The table below lists the maximum atomic spin moment and formation energy of 16 crystals that contain silicon. All values were calculated with PBEsol in GPAW.

| crystal | structure | max. spin moment of an atom (μB) | formation energy (eV/atom) |
|---|---|---|---|
| Ce2FeRuSi2 | P-4m2 | 0.208 | -0.657 |
| FeCo6RuSi8 | R3 | 0.421 | -0.668 |
| Co6Pt2SiGe3 | P3m1 | 0.437 | -0.241 |
| NaRu3Si2 | P6/mmm | 0.467 | -0.012 |
| ZnCuSi2O6 | Cm | 0.485 | -1.808 |
| CuSiO3 | Cm | 0.496 | -1.627 |
| Cu4SiGeO8 | P3m1 | 0.630 | -1.099 |
| CoRuSiGe | P2_1 | 0.713 | -0.458 |
| Co3SiGe | P3m1 | 0.794 | -0.269 |
| Fe2SiGe | P-6m2 | 1.209 | -0.306 |
| Mn2SiB | Pmn2_1 | 1.730 | -0.264 |
| CaZrMn4Si4 | C2/m | 1.829 | -0.528 |
| ScMn6Si3Sn3 | P-6m2 | 1.992 | -0.240 |
| Fe13Si3 | Pm-3m | 2.410 | -0.265 |
| CaCoSi2O6 | C2/c | 2.569 | -2.453 |
| Mn3Ga2Co6Si | P-3m1 | 2.636 | -0.313 |

Knowing the maximum atomic spin moment of a crystal here does not tell you much about its formation energy. The maximum atomic spin moment runs from 0.208 μB for Ce2FeRuSi2 up to 2.636 μB for Mn3Ga2Co6Si. If you take only the 4 crystals that contain manganese, their maximum atomic spin moment averages 2.047 μB, compared with 0.903 μB for the rest.